# Calculated values of formation energy and volume per atom for crystals that contain silicon

Calculations with LDA in Quantum ESPRESSO 7.5 yield the formation energy and volume per atom for 9 crystals that contain silicon. These values make up the table.

| crystal | formation energy (eV/atom) | volume per atom (Å³) |
|---|---|---|
| SiO2 (fluorite) | -2.05 | 7.7 |
| TiPtSi (half-Heusler) | -1.00 | 16.2 |
| ZrCo6Si5Ge (P6mm) | -0.67 | 11.6 |
| Ni4SiGe3 (P2_1/m) | -0.43 | 12.4 |
| Ni4Si5Ge3 (P-43m) | -0.34 | 13.6 |
| CoMoSi (half-Heusler) | -0.27 | 13.5 |
| CoPd6Si (P4/mmm) | -0.17 | 13.5 |
| Si11C (C2) | 0.07 | 17.6 |
| SiSn (CsCl type) | 0.41 | 20.2 |

On the whole, the crystals with the larger volume per atom are also those with the higher formation energy. The tendency does not hold for TiPtSi and CoMoSi. Although the volume per atom is larger for TiPtSi, at 16.2 Å³ compared with 13.5 Å³, its formation energy of -1.00 eV/atom is lower than the -0.27 eV/atom of CoMoSi. The formation energy ranges from -2.05 eV/atom for SiO2 to 0.41 eV/atom for SiSn.